The table lists the density, mean nearest-neighbour distance and lattice parameter c of 10 crystals of space group Cc that contain sulfur. All values were calculated with PET-OMat-S in UPET.

| crystal | density (g/cm³) | mean nearest-neighbour distance (Å) | c (Å) |
|---|---|---|---|
| GaAgSeS | 5.0 | 2.4116 | 6.81 |
| SiGeSnS6 | 2.9 | 2.2146 | 6.04 |
| Cu2GeS3 | 4.4 | 2.2688 | 6.51 |
| InCuSeS | 5.1 | 2.3988 | 7.01 |
| Cu2SnS3 | 4.6 | 2.3315 | 6.72 |
| Na3BSe2S | 2.7 | 2.3219 | 8.76 |
| Cd3TeSeS | 5.2 | 2.6442 | 7.65 |
| CdAg2SnTe3S | 5.6 | 2.6500 | 9.02 |
| Al2S3 | 2.2 | 2.2354 | 7.05 |
| BaSeS | 4.2 | 2.6083 | 9.29 |

BaSeS has the largest lattice parameter c, with 9.29 Å. SiGeSnS6 has the smallest, with 6.04 Å. The lattice parameter c and the mean nearest-neighbour distance tend to rise together. There may be exceptions. An exception is Na3BSe2S. Its lattice parameter c of 8.76 Å is larger than the 6.81 Å of GaAgSeS. Its mean nearest-neighbour distance of 2.3219 Å is smaller than the 2.4116 Å of GaAgSeS. Compare Al2S3 with Cu2SnS3. The lattice parameter c is 7.05 Å for Al2S3 and 6.72 Å for Cu2SnS3. Al2S3 thus has the larger lattice parameter c. Its mean nearest-neighbour distance is nevertheless smaller, with 2.2354 Å versus 2.3315 Å. This is another exception. Averaged over the 3 crystals that contain copper, the lattice parameter c is 6.75 Å. Averaged over the others, it is 7.80 Å.